For 12 crystals of space group P2, we calculated the effective electron mass, lattice parameter c and volume per atom. The calculations used PBEsol and were carried out in SIESTA. The mean atomic mass needs no simulation. Each formula determines it.

```
crystal       electron mass (mₑ)  mean atomic mass (u)  c (Å)  volume per atom (Å³)
SiGe2SnO8                  0.220                  35.0  4.864                   9.7
ZnCdW2O8                   1.790                  56.1  4.997                  11.8
Nb2GaInO8                  1.180                  41.5  5.061                  11.4
Li6NbAsO8                  1.323                  21.1  5.123                   9.0
Li6SbAsO8                  0.579                  22.9  5.137                   9.2
YScTaNbO8                  2.224                  44.6  5.153                  11.7
Li6BiAsO8                  0.658                  28.3  5.162                   9.6
YScTa2O8                   2.027                  52.0  5.163                  11.9
LaYTa2O8                   1.628                  59.8  5.381                  12.8
ZrHfSiO6                   0.595                  43.8  5.727                  20.6
Al2Ga2SbAs2P               0.081                  62.0  5.775                  24.0
ZrHf2TiO8                  0.823                  52.0  5.870                  13.3
```

The volume per atom is largest for Al2Ga2SbAs2P (24.0 Å³) and smallest for Li6NbAsO8 (9.0 Å³). Crystals with a larger volume per atom tend to have a higher mean atomic mass as well.

ZrHfSiO6 and ZnCdW2O8 break the pattern. The volume per atom of ZrHfSiO6, 20.6 Å³, is larger than the 11.8 Å³ of ZnCdW2O8. Even so, its mean atomic mass is lower: 43.8 u against 56.1 u. Split the table in two. The 3 crystals that contain lithium average 9.3 Å³ in volume per atom, and the remaining ones average 14.1 Å³.

Calculations like these cannot tell whether every one of these crystals can actually be made. Some of them exist only on paper.